Distance to the site's neighbours and maximum gap near the Fermi level across point defects in crystals that contain bromine

This table covers 11 point defects in crystals that contain bromine and gives distance to the site's neighbours and maximum gap near the Fermi level for each. The values come from PBEsol calculations run in GPAW 26.7.0.

```
crystal,crystal structure,defect,mean distance to neighbours (Å),max. gap near the Fermi level (eV)
CuBr,zinc blende,"Ni-doped, cell of 32 atoms",2.38,0.23
Ge2PBr,–,"C-doped, sheet, cell of 32 atoms",2.05,0.64
MoAsBr,–,"Cl-doped, sheet, cell of 36 atoms",2.41,0.73
GaSBr,–,"12.5% As, sheet",2.53,0.73
Sb4AsTe4Br,–,"12.5% Mg, sheet",2.99,0.75
Cs2AgBiBr6,Fm-3m,"Sb-doped, cell of 40 atoms",2.79,0.81
CsGeBr3,R3m,"Al-doped, cell of 35 atoms",2.58,1.38
NaAgBr2,R-3m,"I-doped, cell of 28 atoms",3.01,1.97
CdIBr,–,"S-doped, sheet, cell of 36 atoms",2.49,2.61
RbBr,Immm,"25% Sr, +3% biaxial strain in the (110) plane",3.32,3.65
CsRbIBr,P4/mmm,"Cl-doped, cell of 32 atoms",3.57,3.85
```

At the top for distance to the site's neighbours stands Cl-doped CsRbIBr, with 3.57 Å. At the bottom stands C-doped Ge2PBr, with 2.05 Å. Sort the rows by maximum gap near the Fermi level, and the distance to the site's neighbours mostly rises along with it. Compare S-doped CdIBr with Sb4AsTe4Br with 12.5% Mg. The maximum gap near the Fermi level is 2.61 eV for S-doped CdIBr and 0.75 eV for Sb4AsTe4Br with 12.5% Mg. The distance to the site's neighbours is 2.49 Å and 2.99 Å. So S-doped CdIBr has the larger maximum gap near the Fermi level and yet the smaller distance to the site's neighbours.